**Table: volume per atom and lattice parameter c of crystals of space group P-6c2 that contain oxygen**

The following 7 crystals of space group P-6c2 that contain oxygen were calculated with MACE-MPA-0 in MACE. The table gives their volume per atom and lattice parameter c.

| crystal | volume per atom (Å³) | c (Å) |
|---|---|---|
| BaGe3SnO9 | 15.82 | 10.3720 |
| BaZrSi3O9 | 14.88 | 10.1668 |
| HfSi3PbO9 | 14.16 | 10.1325 |
| SrHfSi3O9 | 14.01 | 10.1152 |
| BaHfSi3O9 | 14.67 | 10.1121 |
| BaTiSi3O9 | 13.87 | 9.8847 |
| BaSi3GeO9 | 13.36 | 9.6784 |

BaGe3SnO9 shows the largest volume per atom in the table (15.82 Å³). The smallest volume per atom belongs to BaSi3GeO9 (13.36 Å³). As a rule, the volume per atom rises as the lattice parameter c rises, although individual crystals deviate. One exception is HfSi3PbO9 compared with BaHfSi3O9. Its lattice parameter c of 10.1325 Å exceeds the 10.1121 Å of BaHfSi3O9, while its volume per atom of 14.16 Å³ is smaller than the 14.67 Å³ of BaHfSi3O9. Replacing one element down its group gives no steady trend in the volume per atom: BaTiSi3O9 13.87 Å³, BaZrSi3O9 14.88 Å³, BaHfSi3O9 14.67 Å³.